Mean nearest-neighbour distance and band gap of films that contain sulfur

Each row is one of 7 films that contain sulfur. The mean nearest-neighbour distance and band gap come from calculations with PBEsol. The program was CP2K.

\begin{tabular}{lrrrr}
\hline
crystal & crystal structure & film & mean nearest-neighbour distance (Å) & band gap (eV) \\
\hline
Rh2S3(0001) & R-3c & 7.9 Å & 2.27 & 0.2 \\
CsCSN(100) & Pnma & 8.2 Å & 1.80 & 4.1 \\
Sr3Zn2S5(001) & – & 15 Å, Zn at the surface & 2.66 & 0.2 \\
TiSnS4(110) & Imma & 5.1 Å & 2.36 & 0.6 \\
SnPbTeS(100) & Pmmn & 6.5 Å & 2.87 & 0.0 \\
PbS(110) & rock salt & 18.8 Å & 2.89 & 0.0 \\
RbYS2(11-20) & R-3m & 8.2 Å & 2.78 & 2.4 \\
\hline
\end{tabular}

Compare the band gap with the mean nearest-neighbour distance. In most cases the crystal whose band gap is larger has the smaller mean nearest-neighbour distance. RbYS2(11-20) is an exception. Its band gap is larger than that of Rh2S3(0001) (2.4 eV against 0.2 eV). Yet its mean nearest-neighbour distance is larger: 2.78 Å against 2.27 Å.